We calculated density and mean nearest-neighbour distance for 12 crystals that contain beryllium with PET-OMat-S, using UPET 0.3.1, and put the results in the table below. Just to be clear, the mean atomic mass comes from the formula, not from the calculations.

| crystal | structure | mean atomic mass (u) | density (g/cm³) | mean nearest-neighbour distance (Å) |
|---|---|---|---|---|
| BeSiN2 | P-6m2 | 16.3 | 2.780 | 1.69 |
| MgBe3O4 | I-42m | 14.4 | 2.931 | 1.71 |
| BeF2 | rutile | 15.7 | 3.282 | 1.71 |
| MgBe2As2 | P-3m1 | 38.4 | 3.960 | 2.40 |
| YBe2N2Cl | P-6m2 | 28.4 | 3.965 | 2.01 |
| Be3Ni | Cu3Au type | 21.4 | 4.223 | 2.28 |
| Be3Ni | I4/mmm | 21.4 | 4.235 | 2.23 |
| ZnBe4Cu | F-43m | 27.5 | 4.866 | 2.27 |
| Be3HgSe2S2 | R3m | 56.2 | 5.061 | 2.21 |
| Zn3BeTe4 | P3m1 | 89.4 | 5.335 | 2.59 |
| BeHg2S3 | Imm2 | 84.4 | 6.385 | 2.28 |
| BeCo2Si | Heusler | 38.7 | 6.689 | 2.32 |

Of all the crystals listed, BeCo2Si comes out with the highest density, 6.689 g/cm³, while BeSiN2 has the lowest, 2.780 g/cm³. In most cases, a crystal with a higher density also has a higher mean atomic mass. It doesn't hold for Be3Ni (I4/mmm) compared with MgBe2As2. Its density is higher (4.235 g/cm³ against 3.960 g/cm³), yet its mean atomic mass, at 21.4 u, is lower than that of MgBe2As2, at 38.4 u. For MgBe2As2, the heavier atoms would point to a higher density, but they are spread out more, 16.12 Å³ per atom versus 8.40 Å³ for Be3Ni (I4/mmm). With density being mean atomic mass over volume per atom, that makes MgBe2As2 the less dense one. BeCo2Si and Zn3BeTe4 don't follow it either: BeCo2Si has the higher density, 6.689 g/cm³ to 5.335 g/cm³ for Zn3BeTe4, but a mean atomic mass of 38.7 u, which is lower than the 89.4 u of Zn3BeTe4. Even though the atoms of Zn3BeTe4 are heavier, it is the less dense of the two, because they take up more room: 27.84 Å³ per atom against 9.62 Å³ for BeCo2Si.